Table of distance to the site's neighbours and change in volume per atom for manganese-doped crystals

The table lists the distance to the site's neighbours and change in volume per atom of 10 manganese-doped crystals. All values were calculated with rVV10 in the unnamed code.

```json
[
  {"crystal": "GeSb2Te4", "crystal structure": "R3m", "defect": "Mn-doped, cell of 28 atoms", "mean distance to neighbours (Å)": 2.9363, "change in volume (%)": -2.244},
  {"crystal": "Bi2Te3", "crystal structure": "R-3m", "defect": "Mn-doped, cell of 35 atoms", "mean distance to neighbours (Å)": 2.8930, "change in volume (%)": -2.126},
  {"crystal": "HfS2", "crystal structure": "CdI2 type", "defect": "Mn-doped, cell of 27 atoms", "mean distance to neighbours (Å)": 2.4206, "change in volume (%)": -1.819},
  {"crystal": "HfSe2", "crystal structure": "CdI2 type", "defect": "Mn-doped, cell of 27 atoms", "mean distance to neighbours (Å)": 2.5675, "change in volume (%)": -1.494},
  {"crystal": "ScInTe3", "crystal structure": "Cmc2_1", "defect": "Mn-doped, cell of 30 atoms", "mean distance to neighbours (Å)": 2.8872, "change in volume (%)": -1.402},
  {"crystal": "InSe", "crystal structure": "R3m", "defect": "Mn-doped, cell of 28 atoms", "mean distance to neighbours (Å)": 2.5560, "change in volume (%)": -1.306},
  {"crystal": "GeSe", "crystal structure": "Pnma", "defect": "Mn-doped, cell of 32 atoms", "mean distance to neighbours (Å)": 2.5696, "change in volume (%)": -0.807},
  {"crystal": "WS2", "crystal structure": "P6_3/mmc", "defect": "Mn-doped, cell of 24 atoms", "mean distance to neighbours (Å)": 2.3471, "change in volume (%)": -0.766},
  {"crystal": "TiSe2", "crystal structure": "CdI2 type", "defect": "Mn-doped, cell of 27 atoms", "mean distance to neighbours (Å)": 2.5225, "change in volume (%)": -0.439},
  {"crystal": "MgZn2Hg3O6", "crystal structure": "P3m1", "defect": "Mn-doped, cell of 36 atoms", "mean distance to neighbours (Å)": 1.9302, "change in volume (%)": 0.060}
]
```

The distance to the site's neighbours and the change in volume per atom tend to move in opposite directions. A larger distance to the site's neighbours mostly goes with a smaller change in volume per atom. The tendency does not hold for Mn-doped GeSe and Mn-doped HfS2. The distance to the site's neighbours of Mn-doped GeSe is larger (2.5696 Å, against 2.4206 Å for Mn-doped HfS2). Its change in volume per atom is larger (-0.807 %, against -1.819 %). The largest value of the distance to the site's neighbours is 2.9363 Å, for Mn-doped GeSb2Te4. The smallest is 1.9302 Å, for Mn-doped MgZn2Hg3O6.